## Calculated band gap and net spin moment per atom of crystals that contain chromium

The table below lists the calculated band gap and net spin moment per atom of 10 crystals that contain chromium, obtained with r2SCAN in VASP.

| crystal | band gap (eV) | net moment per atom (μB) |
|---|---|---|
| Ti6CrAlC4 (P-6m2) | 0.00 | 0.196 |
| Zr4CrN5 (I4/m) | 0.00 | 0.304 |
| Cr2CdS4 (spinel) | 1.28 | 0.857 |
| TiTa2CrO8 (Imm2) | 0.20 | 0.333 |
| VCrO3 (R3c) | 0.43 | 1.000 |
| CrPO4 (Cmcm) | 1.74 | 0.500 |
| LiCr3O8 (Pnnm) | 1.27 | 0.250 |
| Ca2Cr2O5 (P4/mmm) | 0.00 | 0.667 |
| LaCrTeO6 (P-31m) | 0.00 | 0.255 |
| CrCo2Ge (Heusler) | 0.00 | 1.001 |

The band gap of Cr2CdS4, 1.28 eV, is close to that of LiCr3O8, 1.27 eV. Their net spin moment per atom values, however, are clearly apart (0.857 μB for Cr2CdS4 and 0.250 μB for LiCr3O8). We find no consistent pattern linking the band gap to the net spin moment per atom in this table.